The table below lists the band gaps of 9 crystals of four elements, calculated with HSE06 in VASP 6.6.1. The structures used here come from an earlier relaxation with r2SCAN, a different method. The mean atomic mass is not a calculated result. It follows directly from the formula. Calculations like these do not tell us whether all of these crystals can be made. Some of them exist only on paper.

| crystal | structure | mean atomic mass (u) | band gap (eV) |
|---|---|---|---|
| InAu3BiSb | Cmmm | 172.75 | 0.00 |
| AlGa6P4N3 | R3m | 43.66 | 0.00 |
| NiPd2RuSi4 | Pm | 60.62 | 0.00 |
| In5SbAs3P | Cm | 95.16 | 0.38 |
| Ga2InBAs4 | Pm | 70.60 | 0.44 |
| GaCuHg2S4 | Aem2 | 82.84 | 0.82 |
| BaTi2PbO6 | Amm2 | 53.63 | 3.57 |
| PbHBrO | Pnma | 76.03 | 4.13 |
| ScTa2InO8 | P2 | 54.14 | 5.27 |

Knowing the mean atomic mass of a crystal here tells you little about its band gap.